Point defects in crystals that contain oxygen: change in volume per atom and maximum atomic spin moment

For 10 point defects in crystals that contain oxygen, this entry gives change in volume per atom and maximum atomic spin moment as obtained from LDA calculations in VASP.

| crystal | crystal structure | defect | change in volume (%) | max. spin moment of an atom (μB) |
|---|---|---|---|---|
| MgZnO2 | R-3m | Ni-doped, cell of 28 atoms | -0.7 | 1.5 |
| KLaTi2O6 | P4/mmm | 4.17% N | 0.6 | 0.4 |
| Sr2HfRuO6 | I4/m | 8.33% F | 0.9 | 1.1 |
| Fe2SiO4 | spinel | Al-doped, cell of 28 atoms | 1.0 | 3.6 |
| Li7TaO6 | R3 | 7.14% Ni | 1.1 | 0.9 |
| SrRuP2O8 | C2/m | 12.5% N | 1.3 | 0.6 |
| ThHf2O6 | P-31m | 16.7% N | 1.6 | 0.5 |
| Si2GeO6 | C2 | In-doped, cell of 36 atoms | 2.9 | 0.1 |
| ZrO2 | P2_1/c | La-doped, cell of 24 atoms | 4.4 | 0.1 |
| LuAlO3 | R32 | 16.7% P | 19.3 | 0.3 |

A larger maximum atomic spin moment goes, on the whole, with a smaller change in volume per atom. Compared with KLaTi2O6 with 4.17% N, Li7TaO6 with 7.14% Ni has a larger maximum atomic spin moment, 0.9 μB against 0.4 μB. Even so, its change in volume per atom of 1.1 % is larger than that of KLaTi2O6 with 4.17% N, 0.6 %.